## Mean nearest-neighbour distance and effective hole mass of crystals that contain oxygen

Each row is one of 12 crystals that contain oxygen. The columns give the mean nearest-neighbour distance and effective hole mass. These are calculated values, obtained with PBEsol in the unnamed code.

| crystal | structure | mean nearest-neighbour distance (Å) | hole mass (mₑ) |
|---|---|---|---|
| Mg2GeO4 | P-3m1 | 1.855 | 5.4 |
| ZrHfTiGeO8 | I-4 | 1.867 | 2.1 |
| Li4TaV2BiO12 | R3 | 1.867 | 1.6 |
| NaLiO2 | P3m1 | 1.889 | 2.4 |
| AlInO3 | R3c | 1.934 | 2.7 |
| MgZnO2 | Cm | 1.969 | 0.8 |
| Sc2O3 | Pna2_1 | 2.002 | 2.5 |
| ScTaPb2O6 | Amm2 | 2.040 | 0.6 |
| ScInO3 | R-3 | 2.072 | 1.8 |
| Sr2Sb2S3O2 | C2/m | 2.322 | 0.5 |
| Th4SeS3O4 | I4mm | 2.579 | 0.4 |
| CeTeO | half-Heusler | 2.871 | 1.2 |

- As a rule of thumb, a larger mean nearest-neighbour distance comes with a smaller effective hole mass in this table. Some crystals do not follow it.
- The trend does not hold for Sc2O3 and Li4TaV2BiO12. Mean nearest-neighbour distance: 2.002 Å for Sc2O3, 1.867 Å for Li4TaV2BiO12. Effective hole mass: 2.5 mₑ for Sc2O3, 1.6 mₑ for Li4TaV2BiO12. So Sc2O3 has the larger mean nearest-neighbour distance, but its effective hole mass is larger.
- Compare Mg2GeO4 (mean nearest-neighbour distance 1.855 Å, effective hole mass 5.4 mₑ) with ZrHfTiGeO8 (mean nearest-neighbour distance 1.867 Å, effective hole mass 2.1 mₑ). The mean nearest-neighbour distance is close, the effective hole mass is clearly different.